# Mean nearest-neighbour distance and surface energy across films with (0001) faces

Listed are 7 films with (0001) faces with their mean nearest-neighbour distance and surface energy, as calculated with MACE-MPA-0 in MACE.

| crystal | crystal structure | film | mean nearest-neighbour distance (Å) | surface energy (J/m²) |
|---|---|---|---|---|
| NbSi2(0001) | P6_422 | 11.0 Å | 2.59 | 1.968 |
| VSi2(0001) | P6_422 | 10.5 Å | 2.47 | 1.942 |
| Al2O3(0001) | R-3c | 4.4 Å | 1.75 | 1.698 |
| GeO2(0001) | P3_221 | 5.7 Å | 1.71 | 1.522 |
| Gd2O3(0001) | P-3m1 | 6.0 Å | 2.32 | 0.790 |
| Zn(0001) | hcp | 9.9 Å | 2.65 | 0.321 |
| Al2S3(0001) | R-3c | 10.9 Å | 2.36 | 0.091 |

The surface energy and the mean nearest-neighbour distance show no clear relation in this table. The highest surface energy is found for NbSi2(0001) and the lowest surface energy for Al2S3(0001), at 1.968 J/m² and 0.091 J/m².